Values of maximum atomic spin moment, volume per atom and density in crystals of three elements

What follows is a table of maximum atomic spin moment, volume per atom and density for 9 crystals of three elements, computed with PBEsol in the unnamed plane-wave code. The mean atomic mass is fixed by the formula, so it is not something the calculations produced.

\begin{tabular}{lrrrr}
\hline
crystal & mean atomic mass (u) & max. spin moment of an atom (μB) & volume per atom (Å³) & density (g/cm³) \\
\hline
Mn2Ni3Pd3 (P4mm) & 75.65 & 3.53 & 12.6 & 10.0 \\
TaAl2Co3 (Cm) & 68.62 & 0.36 & 12.5 & 9.1 \\
Eu4As2O (I4/mmm) & 110.53 & 6.81 & 24.2 & 7.6 \\
HoIr2Sn2 (I4/mmm) & 157.36 & 3.49 & 20.9 & 12.5 \\
CrAg2O2 (P-3m1) & 59.95 & 2.30 & 12.7 & 7.8 \\
ZrVO4 (Pmc2\_1) & 34.36 & 0.72 & 17.4 & 3.3 \\
FeNi2Ge (P4/mmm) & 61.47 & 2.05 & 11.2 & 9.1 \\
KFeBr4 (P4/mmm) & 69.09 & 3.50 & 33.7 & 3.4 \\
MnCrB2 (P2/c) & 32.14 & 0.72 & 8.0 & 6.7 \\
\hline
\end{tabular}

On the whole, the mean atomic mass goes up with the maximum atomic spin moment: where the maximum atomic spin moment is larger, the mean atomic mass is mostly higher too. An example that does not fit is Mn2Ni3Pd3, whose maximum atomic spin moment of 3.53 μB is larger than the 3.49 μB of HoIr2Sn2, while its mean atomic mass, at 75.65 u, is lower than the 157.36 u of HoIr2Sn2.

The maximum atomic spin moment ranges from 0.36 μB for TaAl2Co3 up to 6.81 μB for Eu4As2O. The maximum atomic spin moment is almost identical for Mn2Ni3Pd3 and HoIr2Sn2, at 3.53 μB and 3.49 μB. Their mean atomic mass is not: 75.65 u for Mn2Ni3Pd3 and 157.36 u for HoIr2Sn2.